Values of volume per atom and density obtained for crystals of the CsCl type

The table below lists the volume per atom and density of 9 crystals of the CsCl type, as calculated with PBE in VASP. The mean atomic mass was determined from the chemical formula and not from the calculations.

```
crystal  volume per atom (Å³)  density (g/cm³)  mean atomic mass (u)
CoSi                    10.79              6.7                    44
ZnP                     15.69              5.1                    48
VMn                     11.85              7.4                    53
ZrRu                    17.49              9.1                    96
InPd                    18.08             10.2                   111
MgTl                    25.12              7.6                   114
CaTl                    29.71              6.8                   122
SrTl                    34.82              7.0                   146
CsHf                    36.21              7.1                   156
```

- The table showed a tendency for the mean atomic mass to be higher in crystals where the volume per atom was larger.
- This tendency did not hold for ZnP and VMn. Although ZnP had the larger volume per atom (15.69 Å³ against 11.85 Å³), its mean atomic mass of 48 u was lower than the 53 u of VMn.
- No crystal in the table exceeded CsHf in volume per atom (36.21 Å³), and none fell below CoSi (10.79 Å³).

Calculations with PBE typically give slightly larger volumes than measurement, and so slightly lower densities.